Volume per atom and density of crystals of space group R-3m

Using VASP 6.6.1 with PBE, the volume per atom and density were calculated for 11 crystals of space group R-3m. The table below shows what came out. The mean atomic mass is not a result of the calculations. It follows directly from the chemical formula.

```
crystal    volume per atom (Å³)  mean atomic mass (u)  density (g/cm³)
Fe4Pt                     12.75                    84           10.899
TaMo3N4                   10.38                    66           10.490
Hf2Ti2CN3                 10.90                    63            9.651
Hf3Ti4N7                  10.52                    59            9.305
Hf2Ti3N5                  10.49                    57            9.034
CuAg7O4                   17.81                    74            6.859
Zr2CN                     12.62                    52            6.857
Y3InN4                    14.29                    55            6.355
Sr4Se3S                   30.38                    77            4.232
MgZn                      18.87                    45            3.946
CaSi2                     22.50                    32            2.368
```

There is a tendency in the table: where the density is higher, the volume per atom is usually smaller. It is a tendency, not a strict law, so some crystals may not follow it. We can see an exception when we compare Fe4Pt with Hf2Ti3N5. Fe4Pt has the higher density (10.899 g/cm³ against 9.034 g/cm³), and yet its volume per atom of 12.75 Å³ is larger than the 10.49 Å³ of Hf2Ti3N5.

At first it may seem odd that Fe4Pt is denser than Hf2Ti3N5 while having the larger volume per atom. The explanation lies in the atoms themselves: in Fe4Pt they are heavier on average, 84 u against 57 u. Since density is mean atomic mass over volume per atom, this is enough to make Fe4Pt the denser crystal. It helps to compare groups. Among the 6 crystals that contain nitrogen, the volume per atom averages 11.53 Å³, whereas the remaining crystals average 20.46 Å³.